Outward shift of the neighbours and maximum shift of a host atom of point defects in crystals that contain germanium: calculated values

For 10 point defects in crystals that contain germanium I computed the outward shift of the neighbours and maximum shift of a host atom with Tersoff in LAMMPS. The table gives the results.

| crystal | crystal structure | defect | mean outward shift of neighbours (Å) | max. shift of a host atom (Å) |
|---|---|---|---|---|
| Si3Ge2 | C2/m | Si vacancy (site 2 of 3), cell of 29 atoms | -0.6 | 2.42 |
| Si3Ge | R-3 | Ge vacancy, cell of 31 atoms | -0.4 | 1.16 |
| SiGe7 | Pmm2 | Si vacancy, +3% biaxial strain in the (100) plane, cell of 31 atoms | 0.2 | 0.25 |
| Si7Ge | Pm | Ge vacancy (site 2 of 2), cell of 31 atoms | 0.2 | 0.22 |
| Si3Ge11 | Cm | Ge vacancy (site 1 of 11), cell of 41 atoms | 0.2 | 0.20 |
| SiGe9 | R3m | Ge vacancy (site 2 of 9), cell of 29 atoms | 0.1 | 0.12 |
| Si5Ge | P3m1 | Ge-on-Si antisite (site 4 of 10), cell of 48 atoms | 0.0 | 0.04 |
| Si4Ge3 | Cm | Ge-on-Si antisite (site 4 of 8), cell of 28 atoms | 0.0 | 0.04 |
| SiGe4 | C2/m | Si-on-Ge antisite (site 3 of 4), cell of 30 atoms | 0.0 | 0.03 |
| Si2Ge | I-4m2 | Ge-on-Si antisite (next to 4 Si), cell of 30 atoms | 0.0 | 0.03 |

In this table I see no clear relation between the maximum shift of a host atom and the outward shift of the neighbours.